## Crystals of space group Pm-3m: Young's modulus and elastic constant C11

We ran r2SCAN calculations in the unnamed plane-wave code for 8 crystals of space group Pm-3m. The table shows the resulting Young's modulus and elastic constant C11.

| crystal | Young's modulus (GPa) | C11 (GPa) |
|---|---|---|
| Hf3InN4 | 314.27 | 472.4 |
| Ti3InN4 | 373.65 | 445.0 |
| Zr3InN4 | 304.14 | 441.6 |
| Al3InN4 | 427.74 | 391.5 |
| Ca3TaO4 | 219.17 | 305.2 |
| La3AlN | 111.86 | 137.2 |
| Ca3GeP | 59.81 | 89.7 |
| Li3TlTe3 | 29.77 | 55.7 |

Across the table, the Young's modulus ranges from 29.77 GPa for Li3TlTe3 to 427.74 GPa for Al3InN4. A higher elastic constant C11 tends to go with a higher Young's modulus. Hf3InN4 is an exception. Its elastic constant C11 is higher than that of Al3InN4 (472.4 GPa against 391.5 GPa), but its Young's modulus is lower (314.27 GPa against 427.74 GPa).